# Films that contain nitrogen: work function and surface energy

Calculated values of work function and surface energy are given for 13 films that contain nitrogen. The calculations used r2SCAN in VASP.

```
crystal	crystal structure	film	work function (eV)	surface energy (J/m²)
TaMoCN(11-20)	P-6m2	4.4 Å	4.023	2.883
CaN2(100)	I4/mmm	8.9 Å	2.511	0.740
YN(110)	rock salt	5.1 Å	2.742	2.781
ScInN2(11-20)	R-3m	4.9 Å	3.932	2.472
ZrHf3N4(010)	C2/m	8.0 Å	3.538	2.928
TiNb2N3(010)	Cmcm	7.6 Å	3.826	2.205
MgSc2N(10-10)	P6_3/mmc	13.9 Å	3.229	1.475
Ta2CN(110)	Cmc2_1	8.2 Å	2.934	2.863
TaWN2(100)	Imm2	8.7 Å	4.606	2.425
TiMo3N2(010)	Imm2	6.3 Å	3.803	2.003
Ca2N(11-20)	R-3m	8.9 Å	2.265	0.944
Zr2NbCN2(010)	Imm2	9.1 Å	2.593	1.548
ScCu2IN2(11-20)	P-6m2	8.1 Å	4.580	0.478
```

The surface energy of ZrHf3N4(010) is the highest in the table, at 2.928 J/m², and that of ScCu2IN2(11-20) the lowest, at 0.478 J/m². The data show no evident relation between the surface energy and the work function.